The table below lists the surface energy and mean nearest-neighbour distance of 9 films that contain gallium. All values were calculated with PET-MAD-S 1.6 using UPET 0.3.1.

| crystal | crystal structure | film | surface energy (J/m²) | mean nearest-neighbour distance (Å) |
|---|---|---|---|---|
| Ga2O3(0001) | R-3c | 4.5 Å | 1.3 | 1.82 |
| ScAl2GaO6(10-10) | P-3m1 | 5.4 Å | 1.2 | 1.85 |
| GaInP2(11-20) | R3m | 6.0 Å | 0.8 | 2.39 |
| Al2GaAs3(100) | I-4m2 | 8.0 Å | 0.8 | 2.43 |
| Al3Ga2As5(11-20) | R3m | 6.1 Å | 0.8 | 2.44 |
| GaAs(110) | zinc blende | 14.2 Å | 0.7 | 2.44 |
| AlGa2In2As5(11-20) | R3m | 4.2 Å | 0.5 | 2.46 |
| AlGaSbAs(11-20) | R3m | 4.2 Å | 0.5 | 2.46 |
| AlGa2SbAs2(11-20) | P3m1 | 8.4 Å | 0.6 | 2.47 |

Among the crystals in the table, AlGa2SbAs2(11-20) has the largest mean nearest-neighbour distance (2.47 Å), and Ga2O3(0001) has the smallest mean nearest-neighbour distance (1.82 Å). There is a tendency in the table for the surface energy to be lower where the mean nearest-neighbour distance is larger. The tendency is not without exceptions. Compare AlGa2SbAs2(11-20) with AlGa2In2As5(11-20): the mean nearest-neighbour distance of AlGa2SbAs2(11-20), 2.47 Å, is larger than the 2.46 Å of AlGa2In2As5(11-20), and yet the surface energy of AlGa2SbAs2(11-20), 0.6 J/m², is higher than that of AlGa2In2As5(11-20), 0.5 J/m².